Calculations with PET-MAD-S 1.6 in UPET gave the mean nearest-neighbour distance and density listed here for 18 crystals that contain oxygen. The mean atomic mass was derived from the formula rather than computed.

| crystal | mean nearest-neighbour distance (Å) | density (g/cm³) | mean atomic mass (u) |
|---|---|---|---|
| SiO2 (P6_3/mmc) | 1.60 | 1.969 | 20 |
| K2CO3 (C2/c) | 1.77 | 2.464 | 23 |
| Na6BrClO2 (Fm-3m) | 2.44 | 2.601 | 29 |
| CO2 (C2) | 1.38 | 2.685 | 15 |
| AlHO2 (Pnma) | 1.38 | 3.384 | 15 |
| Ca2As2O7 (C2/m) | 1.79 | 3.588 | 31 |
| SiO2 (rutile) | 1.76 | 4.267 | 20 |
| TaNbO5 (Cmcm) | 1.90 | 4.477 | 51 |
| Sr2MoO4 (I4/mmm) | 2.13 | 5.678 | 48 |
| HfMoO5 (Cm) | 1.84 | 5.854 | 51 |
| Ba4SrZr5O15 (Cmmm) | 2.26 | 6.015 | 53 |
| TaO2F (P4_2/mmc) | 1.95 | 6.433 | 58 |
| MgCdWMoO8 (P2) | 1.88 | 6.437 | 45 |
| LaTaO4 (I-4m2) | 2.03 | 6.574 | 64 |
| LiLa4CuO8 (Cmmm) | 2.12 | 6.948 | 54 |
| NaLaPb2O6 (P4/mmm) | 2.27 | 7.465 | 67 |
| TaNO (C2/m) | 1.94 | 8.704 | 70 |
| TiSnPb2O6 (P4/mmm) | 2.14 | 8.715 | 68 |

As a tendency, crystals with a larger mean nearest-neighbour distance also showed a higher mean atomic mass. One exception was Na6BrClO2: its mean nearest-neighbour distance was larger than that of TaNO (2.44 Å against 1.94 Å), yet its mean atomic mass was lower (29 u against 70 u).